### Indium interstitials and their defect formation energy and maximum shift of a host atom

The table below lists 10 indium interstitials with their defect formation energy and maximum shift of a host atom. All values were calculated with PET-OMat-S in UPET.

| crystal | crystal structure | defect | defect formation energy (eV) | max. shift of a host atom (Å) |
|---|---|---|---|---|
| CuInS2 | P6_3/mmc | In interstitial, cell of 33 atoms | 0.3 | 0.6 |
| InAlSb2 | P3m1 | In interstitial, cell of 37 atoms | 1.1 | 0.1 |
| InAs | wurtzite | In interstitial, cell of 37 atoms | 1.9 | 0.2 |
| AlInSn2O6 | R3 | In interstitial, cell of 41 atoms | 2.8 | 1.0 |
| Al5In3P8 | Cm | In interstitial, cell of 33 atoms | 3.9 | 0.3 |
| YAl2InN4 | P3m1 | In interstitial, +3% biaxial strain in the (0001) plane, cell of 33 atoms | 4.1 | 2.2 |
| ScInN2 | P3m1 | In interstitial, −1% biaxial strain in the (0001) plane, cell of 37 atoms | 5.1 | 1.2 |
| InN | zinc blende | In interstitial, cell of 33 atoms | 5.9 | 0.6 |
| InAlN2 | R3m | In interstitial, cell of 29 atoms | 6.4 | 1.5 |
| Y2Sc3InN6 | Cm | In interstitial, cell of 25 atoms | 9.8 | 2.7 |

The In interstitial in Y2Sc3InN6 comes out on top in maximum shift of a host atom, at 2.7 Å, while the In interstitial in InAlSb2 sits at the bottom with 0.1 Å. If you compare pairs of crystals, the one with the larger maximum shift of a host atom mostly also has the higher defect formation energy. Not every pair follows this. For the In interstitial in CuInS2 the maximum shift of a host atom is 0.6 Å and the defect formation energy is 0.3 eV. For the In interstitial in InAs they are 0.2 Å and 1.9 eV. So the larger maximum shift of a host atom here comes with the lower defect formation energy. The 5 crystals that contain nitrogen have a mean maximum shift of a host atom of 1.6 Å. For the others the mean is 0.4 Å.

All defects here are neutral. Their energies refer to atoms exchanged with the pure elements.